We list below the change in volume per atom, distance to the site's neighbours and substitution energy of 12 point defects in crystals that contain sulfur. None of these numbers is measured: all come from r2SCAN+D3(BJ)-ATM calculations run in the unnamed code.

```
crystal	crystal structure	defect	change in volume (%)	mean distance to neighbours (Å)	substitution energy (eV)
HfS2	CdI2 type	Ga-doped, cell of 27 atoms	-2.499	2.489	5.1
In2S3	R-3c	Re-doped, cell of 30 atoms	-1.694	2.404	2.2
Mg3Cd3Se5S	P3m1	P-doped, cell of 48 atoms	-0.607	2.510	2.3
CuInS2	I-42d	Ta-doped, cell of 32 atoms	-0.590	2.388	1.0
NbS2	CdI2 type	N-doped, cell of 27 atoms	-0.124	2.000	0.8
TiS2	CdI2 type	Nb-doped, cell of 27 atoms	0.082	2.452	1.0
ZnS	zinc blende	Pt-doped, cell of 32 atoms	0.346	2.376	3.5
CdS	wurtzite	Sn-doped, cell of 48 atoms	1.215	2.748	1.6
ZrSeS	P3m1	I-doped, cell of 27 atoms	1.618	2.996	0.3
CdCu2GeS4	Pmn2_1	Br-doped, cell of 32 atoms	2.392	2.650	1.1
AlCu2BS4	I-4	Sn-doped, cell of 32 atoms	2.927	2.538	3.4
MgCu2SiS4	Pmn2_1	Sb-doped, cell of 32 atoms	3.240	2.506	2.8
```

Of all the crystals in the table, Ga-doped HfS2 has the highest substitution energy, 5.1 eV, and I-doped ZrSeS the lowest, 0.3 eV. In this table, the change in volume per atom and the substitution energy show no clear relation to each other. We consider neutral defects only, with energies for atoms exchanged with the pure elements.